Here we compare 10 crystals with the Heusler structure. For each one the table gives the lattice parameter a, minimum optical phonon frequency and Debye temperature. The values come from LDA calculations in VASP 6.6.1.

```
crystal   a (Å)  min. optical phonon at Γ (cm⁻¹)  elastic Debye temperature (K)
TiNbRu2  6.1498                            180.8                          375.2
MnCo2Ge  5.6079                            228.7                          503.6
NaLi2As  6.2722                            162.7                          421.8
AlOs2Mo  6.0772                            180.9                          398.8
LiAlAg2  6.1677                            109.3                          322.5
TiAlNi2  5.7741                            119.1                          485.9
MnCo2Si  5.5129                            267.6                          588.7
Ti2MnCr  5.8639                            192.2                          340.2
LiAlAu2  6.1563                             86.0                          248.5
MnCrAl2  5.8450                            223.2                          541.5
```

The minimum optical phonon frequency of MnCo2Si is 267.6 cm⁻¹. This is the highest value here. The lowest value belongs to LiAlAu2, at 86.0 cm⁻¹. The table shows a trend. The Debye temperature is usually higher in crystals whose minimum optical phonon frequency is higher. An exception is Ti2MnCr against TiAlNi2: Ti2MnCr has the higher minimum optical phonon frequency of the two (192.2 cm⁻¹ against 119.1 cm⁻¹), yet its Debye temperature of 340.2 K is lower than that of TiAlNi2 (485.9 K).